Log entry: ionisation energy, electron affinity and surface energy of films that contain aluminium

I calculated the ionisation energy, electron affinity and surface energy of 10 films that contain aluminium with PBEsol in VASP 6.6.1, and the table below lists the results.

| crystal | crystal structure | film | ionisation energy (eV) | electron affinity (eV) | surface energy (J/m²) |
|---|---|---|---|---|---|
| Al2GaAs3(11-20) | P3m1 | 6.0 Å | 5.257 | 5.1 | 0.817 |
| Al2SiGeO7(010) | Cm | 7.9 Å | 7.415 | 4.6 | 1.678 |
| Al6SbAs3P2(10-10) | P31m | 6.0 Å | 5.376 | 4.5 | 0.813 |
| AlInAs2(11-20) | P3m1 | 6.2 Å | 5.319 | 4.5 | 0.610 |
| Al3AsP2(100) | Imm2 | 7.8 Å | 5.644 | 4.4 | 0.909 |
| Al2GaInN4(11-20) | P3m1 | 4.8 Å | 5.358 | 4.3 | 1.863 |
| AlIn4Sb2P3(11-20) | R3m | 4.3 Å | 5.236 | 3.7 | 0.463 |
| CaAlAs(11-20) | P3m1 | 5.9 Å | 3.913 | 3.6 | 0.749 |
| AlWN2(11-20) | P3m1 | 5.9 Å | 3.894 | 3.6 | 1.525 |
| SrAl2Si2(11-20) | P-3m1 | 12.5 Å | 3.544 | 3.5 | 0.873 |

The ionisation energy and the electron affinity tend to rise together in this table, although a few rows break the pattern. Al3AsP2(100) and Al2GaAs3(11-20) do not fit the trend: ionisation energy 5.644 eV against 5.257 eV, yet electron affinity 4.4 eV against 5.1 eV, so the electron affinity of Al3AsP2(100) is smaller. Taking only the 5 crystals that contain arsenic, I get a mean electron affinity of 4.4 eV. The others give 3.9 eV.